For 14 crystals of space group R-3, the band gap, formation energy, mean nearest-neighbour distance and density were computed at the r2SCAN level with the unnamed code. The table gives the results.

\begin{tabular}{lrrrr}
\hline
crystal & band gap (eV) & formation energy (eV/atom) & mean nearest-neighbour distance (Å) & density (g/cm³) \\
\hline
YScO3 & 5.0 & -3.8222 & 2.1115 & 4.633 \\
La2O3 & 4.0 & -3.5838 & 2.3848 & 5.730 \\
MgHfO3 & 5.6 & -3.4143 & 2.0328 & 7.266 \\
MgZrO3 & 5.1 & -3.3668 & 2.0399 & 4.680 \\
La2ScInO6 & 4.9 & -3.2911 & 2.1481 & 6.478 \\
MgTiO3 & 4.1 & -3.2439 & 1.9002 & 3.901 \\
RbPF6 & 8.6 & -3.0312 & 1.7857 & 3.374 \\
ScGaO3 & 4.9 & -2.9249 & 1.9660 & 5.080 \\
Li2TaSbO6 & 3.8 & -2.3821 & 1.9637 & 6.549 \\
Zr3CN & 0.0 & -1.1726 & 2.2894 & 6.651 \\
Th3Au4 & 0.0 & -0.7300 & 3.0192 & 14.257 \\
ZnGeS3 & 1.3 & -0.4507 & 2.2880 & 3.931 \\
Y3Ag4 & 0.0 & -0.3071 & 2.9275 & 7.185 \\
CuAg3Au2Sn6 & 0.0 & -0.0094 & 2.7361 & 9.205 \\
\hline
\end{tabular}

The density and the mean nearest-neighbour distance tend to move together. Where the density is higher, the mean nearest-neighbour distance is mostly larger too. Compare Li2TaSbO6 and ZnGeS3: the density is 6.549 g/cm³ for Li2TaSbO6 and 3.931 g/cm³ for ZnGeS3, while the mean nearest-neighbour distance is 1.9637 Å and 2.2880 Å. Against the tendency, the mean nearest-neighbour distance of Li2TaSbO6 is smaller. MgHfO3 and Y3Ag4 have nearly the same density, 7.266 g/cm³ and 7.185 g/cm³, but clearly different mean nearest-neighbour distances, 2.0328 Å and 2.9275 Å.